**Elastic constant C44 and refractive index of crystals of space group Fm-3m**

Table 1 lists the elastic constant C44 and refractive index of 11 crystals of space group Fm-3m. I calculated all values with PBE in VASP 6.6.1.

| crystal | C44 (GPa) | long-wavelength refractive index |
|---|---|---|
| SrTi2SnO6 | 98.07 | 2.80 |
| NaLaTi2O6 | 94.22 | 2.57 |
| BaSrTi2O6 | 115.59 | 2.56 |
| Ba2TiSnO6 | 100.19 | 2.31 |
| Ba2YNbO6 | 67.70 | 2.19 |
| Sr2HfPbO6 | 58.05 | 2.18 |
| Ba2MgWO6 | 90.89 | 2.12 |
| Rb2HfCl6 | 5.89 | 1.65 |
| Na2NiF6 | 14.55 | 1.60 |
| Ag2SiF6 | 6.76 | 1.59 |
| Na2LiAlF6 | 38.53 | 1.39 |

On the whole, the elastic constant C44 rises with the refractive index: where the refractive index is higher, the elastic constant C44 is mostly higher too. I find a departure from this tendency in Rb2HfCl6 and Na2LiAlF6. The refractive index is 1.65 for Rb2HfCl6 and 1.39 for Na2LiAlF6, so it is higher for Rb2HfCl6, yet the elastic constant C44 of Rb2HfCl6, 5.89 GPa, is lower than the 38.53 GPa of Na2LiAlF6. In this set, the refractive index is highest for SrTi2SnO6 and lowest for Na2LiAlF6, at 2.80 and 1.39 respectively.